Using optB88-vdW in VASP, minimum direct gap, ionisation energy and electron affinity were calculated for 7 sheets that contain bismuth, and the table gives the results. The crystal structures were relaxed beforehand with another method, PBE+D3(BJ).

| crystal | form | minimum direct gap (eV) | ionisation energy (eV) | electron affinity (eV) |
|---|---|---|---|---|
| Ta2GaBiSe8 | single layer | 0.498 | 5.86 | 5.434 |
| InBiSe3 | single layer | 0.623 | 5.94 | 5.315 |
| Bi2Se3 | single layer | 1.322 | 6.18 | 5.221 |
| BiIO | single layer | 1.962 | 6.48 | 4.918 |
| Bi2S2O | 2 layers | 0.698 | 5.28 | 4.605 |
| BiSbTe3 | 2 layers | 0.493 | 5.04 | 4.578 |
| Bi2Te3 | single layer | 1.264 | 5.60 | 4.530 |

In most cases, the minimum direct gap is larger where the ionisation energy is higher. Ta2GaBiSe8 runs against this: its ionisation energy is higher than that of Bi2S2O (5.86 eV against 5.28 eV), yet its minimum direct gap, 0.498 eV, is smaller than the 0.698 eV of Bi2S2O. The same kind of exception occurs for InBiSe3 against Bi2Te3. With 5.94 eV, InBiSe3 has the higher ionisation energy of the two (5.60 eV for Bi2Te3), while its minimum direct gap of 0.623 eV is smaller than the 1.264 eV of Bi2Te3. BiIO shows the largest minimum direct gap here (1.962 eV), BiSbTe3 the smallest (0.493 eV).